### Calculated band gap, density and effective electron mass of crystals of three elements

The table below gives calculated values of the band gap, density and effective electron mass for 11 crystals of three elements. All calculations used PBE as implemented in VASP.

| crystal | structure | band gap (eV) | density (g/cm³) | electron mass (mₑ) |
|---|---|---|---|---|
| Ti2Si3C5 | P3m1 | 1.090 | 3.4 | 0.828 |
| Li8PbO6 | R-3 | 2.336 | 4.2 | 0.666 |
| Ba2SrO3 | P-3m1 | 2.426 | 5.5 | 0.505 |
| NaHO | Cmcm | 2.849 | 2.0 | 0.492 |
| Al5As4P | R3m | 1.431 | 3.4 | 0.330 |
| Si3Pb2C5 | Cm | 0.859 | 7.0 | 0.323 |
| Mg2In2O5 | C2/m | 1.750 | 5.4 | 0.249 |
| TlAg3Se2 | C2/m | 0.343 | 7.7 | 0.218 |
| MgHgS2 | P-4m2 | 1.078 | 4.8 | 0.151 |
| Cd4HgS5 | I-4m2 | 0.659 | 5.1 | 0.086 |
| Al5Ga3Sb8 | Cm | 0.321 | 4.5 | 0.033 |

Among the crystals listed, the largest band gap is found for NaHO, at 2.849 eV, while Al5Ga3Sb8 has the smallest, at 0.321 eV. Crystals with a larger band gap tend to have a larger effective electron mass as well. Exceptions do occur. NaHO has a larger band gap than Ti2Si3C5 (2.849 eV against 1.090 eV), yet its effective electron mass is smaller (0.492 mₑ against 0.828 mₑ). For Ti2Si3C5 and MgHgS2, the band gap is nearly identical (1.090 eV, 1.078 eV), while the effective electron mass differs clearly (0.828 mₑ, 0.151 mₑ). As is usual for PBE, the calculated band gaps tend to be smaller than those measured.